**Data on transverse speed of sound, Poisson's ratio, shear modulus and longitudinal speed of sound for crystals that contain aluminium**

Covered here: 12 crystals that contain aluminium, each with its transverse speed of sound, Poisson's ratio, shear modulus and longitudinal speed of sound as calculated by MACE-MPA-0 in MACE.

```
crystal               transverse speed of sound (km/s)  Poisson's ratio  shear modulus (GPa)  longitudinal speed of sound (km/s)
AlIn4Sb2As3 (R3m)                                 1.98             0.32                20.12                               3.834
AlIn6As7 (Cm)                                     2.07             0.32                22.01                               4.051
AlGa3In2As3P3 (Cm)                                2.71             0.29                33.07                               5.008
Al3Ga3As5N (Pmm2)                                 2.62             0.32                30.35                               5.072
Al3Ga4As7 (Cm)                                    2.77             0.30                34.16                               5.157
Al3Cu (P4/mmm)                                    2.59             0.38                26.80                               5.824
AlBAsN (Pmc2_1)                                   3.04             0.33                37.02                               5.982
Al7Ni (C2/m)                                      2.84             0.37                27.07                               6.211
LaLuSc2Al4O12 (C2/m)                              4.01             0.29                82.01                               7.348
AlCuO2 (P6_3/mmc)                                 3.87             0.31                73.93                               7.354
YScAl2N4 (Pm)                                     3.93             0.31                59.46                               7.521
Al4GaP5 (Imm2)                                    4.05             0.30                43.60                               7.521
```

Among all entries, LaLuSc2Al4O12 shows the highest shear modulus (82.01 GPa) and AlIn4Sb2As3 the lowest (20.12 GPa). In general, a higher shear modulus goes with a higher transverse speed of sound in this table. Consider AlGa3In2As3P3 and Al7Ni. Although the shear modulus of AlGa3In2As3P3 is higher (33.07 GPa against 27.07 GPa), its transverse speed of sound is lower: 2.71 km/s against 2.84 km/s. The comparison of AlCuO2 with Al4GaP5 runs against the tendency too: shear modulus is 73.93 GPa for AlCuO2 and 43.60 GPa for Al4GaP5, so AlCuO2 has the higher shear modulus, but transverse speed of sound is 3.87 km/s for AlCuO2 and 4.05 km/s for Al4GaP5, which makes it lower for AlCuO2. Averaged over the 6 crystals that contain arsenic, the shear modulus is 29.46 GPa. For the rest, it is 52.15 GPa.